The following table contains the calculated minimum direct gap and effective hole mass for 12 crystals of four elements. All values were obtained with LDA in GPAW with local orbitals. These calculations were performed on structures previously relaxed with r2SCAN.

```
crystal	structure	minimum direct gap (eV)	hole mass (mₑ)
WSi2GeO8	P3m1	2.50	2.502
Mg2SiGeO6	Cc	3.46	2.302
Mg3Zn2Pb3S8	C2/m	1.31	0.359
ZrTiSn2O6	P4/mmm	1.53	0.355
MgCd5SeS5	Cm	1.00	0.345
BeCd5SeS5	Cm	0.97	0.327
ZnCd5SeS5	Cm	0.80	0.280
MgBeSi2As4	I-4	1.16	0.252
Zn2AlAgSe4	I-42m	0.90	0.248
Cd5HgSeS5	Cm	0.44	0.198
AlGa3SbP3	Pmm2	0.68	0.172
MgBeGe2As4	I-4	0.61	0.137
```

On the whole, the minimum direct gap and the effective hole mass rose together: crystals whose minimum direct gap was larger mostly also had a larger effective hole mass. Compared with BeCd5SeS5, MgBeSi2As4 had a larger minimum direct gap (1.16 eV against 0.97 eV) but a smaller effective hole mass (0.252 mₑ against 0.327 mₑ), contrary to the trend. The effective hole mass ranged from 0.137 mₑ for MgBeGe2As4 to 2.502 mₑ for WSi2GeO8.